The distance to the site's neighbours and change in volume per atom of 10 point defects in crystals that contain zinc in this table come from PET-MAD-S 1.6 calculations in UPET 0.3.1.

| crystal | crystal structure | defect | mean distance to neighbours (Å) | change in volume (%) |
|---|---|---|---|---|
| MgZn3O4 | P3m1 | 16.7% Sn | 2.33 | 6.177 |
| Zn4Ni3Cu | I4/mmm | 16.7% Ag, +1.6% biaxial strain in the (001) plane | 2.64 | 4.088 |
| Zn7Ag3 | P3m1 | 4.76% Sn | 2.90 | 2.712 |
| MgZn | P6_3/mmc | 16.7% Al | 2.69 | 1.820 |
| ZnAl6Pd | Pmmm | 25% Au | 2.77 | 0.878 |
| ZnCd2Se3 | P3m1 | Li-doped, cell of 36 atoms | 2.60 | 0.448 |
| ZnSiSb2 | R3m | Al-doped, cell of 52 atoms | 2.71 | 0.077 |
| MgZnO2 | R-3m | Al-doped, cell of 28 atoms | 1.98 | -0.374 |
| ZnCdSe2 | P3m1 | 25% As | 2.48 | -0.499 |
| HfZn2 | cubic Laves | 12.5% Ta | 3.01 | -1.036 |

In this table the change in volume per atom and the distance to the site's neighbours show no clear relation. MgZn3O4 with 16.7% Sn has the largest change in volume per atom in the table, 6.177 %, and HfZn2 with 12.5% Ta the smallest, -1.036 %.